# Gap between filled and empty levels and maximum atomic spin moment of point defects in crystals that contain sulfur

For 6 point defects in crystals that contain sulfur, the table gives the gap between filled and empty levels and maximum atomic spin moment as calculated with PBE+D3(BJ) in VASP. Relaxation of the structures was done earlier with r2SCAN, not with the method used here.

| crystal | crystal structure | defect | gap between filled and empty levels (eV) | max. spin moment of an atom (μB) |
|---|---|---|---|---|
| MgS | rock salt | Mg vacancy, cell of 53 atoms | 0.00 | 0.002 |
| MgZnCd2TeS3 | Pm | Tl-doped, cell of 32 atoms | 0.00 | 0.176 |
| NaS | P6_3/mmc | S-on-Na antisite (site 2 of 2), cell of 32 atoms | 0.02 | 0.187 |
| MgCdS2 | P3m1 | P-doped, cell of 36 atoms | 0.00 | 0.220 |
| CsCSN | Pnma | 12.5% Sb | 0.24 | 0.304 |
| LiHS | Pmc2_1 | Sb-doped, cell of 24 atoms | 0.28 | 0.308 |

Gap between filled and empty levels and maximum atomic spin moment mostly rise together: a larger gap between filled and empty levels usually means a larger maximum atomic spin moment. Compare the S-on-Na antisite in NaS and P-doped MgCdS2: the gap between filled and empty levels of the S-on-Na antisite in NaS is larger (0.02 eV against 0.00 eV), but its maximum atomic spin moment is smaller (0.187 μB against 0.220 μB). Averaged over the 3 crystals that contain magnesium, the maximum atomic spin moment is 0.133 μB. For the others it is 0.266 μB.